Computed maximum gap near the Fermi level and outward shift of the neighbours in point defects in crystals that contain zinc

Using the unnamed code with LDA, I calculated the maximum gap near the Fermi level and outward shift of the neighbours of 6 point defects in crystals that contain zinc, as listed below.

```json
[
  {"crystal": "ZnCd3Te4", "crystal structure": "P-43m", "defect": "Cd-on-Zn antisite, cell of 32 atoms", "max. gap near the Fermi level (eV)": 0.742, "mean outward shift of neighbours (Å)": 0.15},
  {"crystal": "Zn2CdHg2Te5", "crystal structure": "Cm", "defect": "Te vacancy (next to 2 Hg and 2 Zn), cell of 29 atoms", "max. gap near the Fermi level (eV)": 0.751, "mean outward shift of neighbours (Å)": -0.19},
  {"crystal": "Zn3BeCd4Te8", "crystal structure": "Pm", "defect": "Zn vacancy (site 1 of 3), cell of 31 atoms", "max. gap near the Fermi level (eV)": 1.048, "mean outward shift of neighbours (Å)": -0.17},
  {"crystal": "InGaZnO4", "crystal structure": "R3m", "defect": "Ga vacancy, cell of 27 atoms", "max. gap near the Fermi level (eV)": 1.542, "mean outward shift of neighbours (Å)": 0.17},
  {"crystal": "ScZnInO4", "crystal structure": "R3m", "defect": "Sc vacancy, cell of 27 atoms", "max. gap near the Fermi level (eV)": 1.794, "mean outward shift of neighbours (Å)": 0.17},
  {"crystal": "ZnBe5O6", "crystal structure": "Cm", "defect": "Be vacancy (site 5 of 5), cell of 35 atoms", "max. gap near the Fermi level (eV)": 4.782, "mean outward shift of neighbours (Å)": 0.24}
]
```

In terms of maximum gap near the Fermi level, the Be vacancy in ZnBe5O6 was at the top with 4.782 eV and the Cd-on-Zn antisite in ZnCd3Te4 at the bottom with 0.742 eV. There was a general tendency for a larger outward shift of the neighbours to go with a larger maximum gap near the Fermi level. The Cd-on-Zn antisite in ZnCd3Te4 and the Te vacancy in Zn2CdHg2Te5 did not fit this. The outward shift of the neighbours of the Cd-on-Zn antisite in ZnCd3Te4 was larger (0.15 Å against -0.19 Å), but its maximum gap near the Fermi level was smaller, 0.742 eV against 0.751 eV. Averaged over the 3 crystals that contain tellurium, the maximum gap near the Fermi level was 0.847 eV. For the others the mean was 2.706 eV.